# Phosphorus vacancies in crystals that contain phosphorus: maximum gap near the Fermi level and outward shift of the neighbours

Below are the maximum gap near the Fermi level and outward shift of the neighbours of 19 phosphorus vacancies in crystals that contain phosphorus, each calculated with PBE using VASP 6.6.1.

```
crystal      crystal structure                                                                               defect  max. gap near the Fermi level (eV)  mean outward shift of neighbours (Å)
Sr3P2O8                   R-3m                                                          P vacancy, cell of 51 atoms                               2.374                                -0.281
In5SbP4                    R3m                                            P vacancy (site 1 of 4), cell of 29 atoms                               0.222                                -0.254
Al2PN                      R3m               P vacancy, +0.75% biaxial strain in the (0001) plane, cell of 27 atoms                               0.446                                -0.222
Ga3In2As2P3                 Cm                                  P vacancy (next to 1 Ga and 3 In), cell of 29 atoms                               0.820                                -0.211
AlInP2                     R3m                                  P vacancy (next to 1 Al and 3 In), cell of 27 atoms                               1.363                                -0.208
Ga2AsP                    P3m1                                                          P vacancy, cell of 35 atoms                               0.258                                -0.191
GaIn3P4                  P-4m2  P vacancy (next to 4 In), +1.6% biaxial strain in the (001) plane, cell of 31 atoms                               0.594                                -0.186
Al3GaP4                  P-43m                                                          P vacancy, cell of 31 atoms                               0.968                                -0.174
Al2AsP                     R3m                                                          P vacancy, cell of 27 atoms                               0.945                                -0.170
AlGa4P5                     Cm                                            P vacancy (site 4 of 5), cell of 29 atoms                               0.887                                -0.151
GaP                   wurtzite                                                          P vacancy, cell of 35 atoms                               0.692                                -0.150
Al3GaAsP3                 Pmm2                                            P vacancy (site 3 of 3), cell of 31 atoms                               0.990                                -0.150
Al4InAs2P3                  Cm                                            P vacancy (site 2 of 3), cell of 29 atoms                               0.513                                -0.146
NbPO5                   P4/nmm                                                          P vacancy, cell of 27 atoms                               2.208                                -0.143
AlGaInP3                  Imm2                                  P vacancy (next to 2 Al and 2 Ga), cell of 29 atoms                               0.820                                -0.139
Al2GaIn2P5                  Cm                                  P vacancy (next to 2 Al and 2 Ga), cell of 29 atoms                               0.561                                -0.113
Li2ZnCdP2                  R3m                            P vacancy (next to 1 Cd, 4 Li and 3 Zn), cell of 23 atoms                               0.225                                -0.070
AsPTe3                       –                                                   P vacancy, sheet, cell of 29 atoms                               0.394                                 0.062
MgMo2P2O10                  P1                                            P vacancy (site 1 of 2), cell of 29 atoms                               1.902                                 0.297
```

For outward shift of the neighbours, the range runs from -0.281 Å for the P vacancy in Sr3P2O8 up to 0.297 Å for the P vacancy in MgMo2P2O10. Across this table, knowing the outward shift of the neighbours says little about the maximum gap near the Fermi level. For the 3 entries that contain oxygen, the mean outward shift of the neighbours comes to -0.042 Å. For the others it is -0.155 Å.